# Computed volume per atom and Grüneisen parameter of crystals of space group P4/mmm that contain sulfur

Calculations with PBEsol in Quantum ESPRESSO supplied the volume per atom and Grüneisen parameter shown for the 12 crystals of space group P4/mmm that contain sulfur in this table.

| crystal | volume per atom (Å³) | Grüneisen parameter at 300 K |
|---|---|---|
| YPbS2 | 23.0 | 2.06 |
| Sc2SeS | 18.3 | 2.02 |
| La2TeS | 28.9 | 1.97 |
| LaPbS2 | 25.3 | 1.94 |
| Sr2TeS | 31.6 | 1.91 |
| La2SeS | 25.9 | 1.70 |
| CaPbS2 | 24.1 | 1.69 |
| Y2PS | 21.1 | 1.58 |
| SrCaS2 | 24.6 | 1.52 |
| Sr2SeS | 28.2 | 1.49 |
| K4SeS | 34.4 | 1.31 |
| Li4SeS | 16.3 | 1.22 |

At 2.06, the Grüneisen parameter of YPbS2 is the largest listed, whereas that of Li4SeS, at 1.22, is the smallest. No consistent pattern links the Grüneisen parameter to the volume per atom among these crystals. Averaged over the 5 crystals that contain selenium, the Grüneisen parameter is 1.55, against 1.81 for the rest.